### Electron affinity and band gap for a set of sheets that contain selenium

For 8 sheets that contain selenium, the electron affinity and band gap given here were calculated with PBE+D3(BJ), using the unnamed code.

```json
[
  {"crystal": "GeAsSe", "form": "single layer", "electron affinity (eV)": 3.74, "band gap (eV)": 1.9},
  {"crystal": "PtSe2", "form": "single layer", "electron affinity (eV)": 4.29, "band gap (eV)": 1.4},
  {"crystal": "Bi2TeSe2", "form": "single layer", "electron affinity (eV)": 4.71, "band gap (eV)": 1.2},
  {"crystal": "InSe", "form": "parallel, Se over In", "electron affinity (eV)": 4.59, "band gap (eV)": 1.0},
  {"crystal": "MoSe2", "form": "3 layers", "electron affinity (eV)": 4.03, "band gap (eV)": 0.9},
  {"crystal": "SnSe2", "form": "2 layers", "electron affinity (eV)": 5.28, "band gap (eV)": 0.7},
  {"crystal": "TiPtSnSe6", "form": "single layer", "electron affinity (eV)": 4.83, "band gap (eV)": 0.5},
  {"crystal": "ZrSe3", "form": "single layer", "electron affinity (eV)": 4.91, "band gap (eV)": 0.3}
]
```

- Among the crystals listed, GeAsSe has the largest band gap, at 1.9 eV, and ZrSe3 the smallest, at 0.3 eV.
- In general, a larger band gap goes together with a smaller electron affinity in this set, although the relation is not strict.
- The tendency does not hold for Bi2TeSe2 and MoSe2. With a band gap of 1.2 eV, Bi2TeSe2 exceeds MoSe2 (0.9 eV) in this respect, but its electron affinity of 4.71 eV is larger than that of MoSe2, which is 4.03 eV.